Computed density of states near the Fermi level, work function and surface energy across a set of films with (110) faces

All values of density of states near the Fermi level, work function and surface energy in this table come from PBE calculations performed with GPAW on 12 films with (110) faces.

```
crystal        crystal structure    film  DOS within 0.2 eV of the Fermi level (states/eV per atom)  work function (eV)  surface energy (J/m²)
CdTe(110)              rock salt   6.4 Å                                                      0.424                4.78                    0.4
LuAu(110)              CsCl type  20.0 Å                                                      0.572                3.61                    1.1
YCu(110)               CsCl type  14.8 Å                                                      0.766                3.25                    1.1
AlNiCu(110)         half-Heusler   9.9 Å                                                      0.493                4.34                    1.2
ScTaGe4(110)                F222   6.7 Å                                                      0.451                4.40                    1.2
TiNb2CN2(110)               I4mm   8.8 Å                                                      0.491                3.20                    1.3
AlNi(110)              CsCl type  16.4 Å                                                      0.497                4.77                    1.6
AlCu2Mo(110)              P4/mmm   7.9 Å                                                      0.479                4.42                    1.6
HfCoSi(110)         half-Heusler   8.2 Å                                                      0.776                3.75                    1.7
Ti2Ag(110)                I4/mmm  10.4 Å                                                      1.511                3.84                    1.8
VNiPd(110)                  Imm2  10.8 Å                                                      1.030                4.80                    1.9
Co2RhRu(110)              P4/mmm   5.6 Å                                                      2.115                4.85                    2.6
```

- Of all entries, CdTe(110) has the lowest surface energy at 0.4 J/m², whereas Co2RhRu(110) reaches 2.6 J/m², the highest surface energy listed.
- There is a general tendency for the surface energy to be higher where the density of states near the Fermi level is higher.
- One deviation concerns YCu(110) and AlCu2Mo(110), where the density of states near the Fermi level is higher for YCu(110) (0.766 states/eV per atom, compared with 0.479 states/eV per atom for AlCu2Mo(110)) but the surface energy of YCu(110) (1.1 J/m²) is lower than that of AlCu2Mo(110) (1.6 J/m²).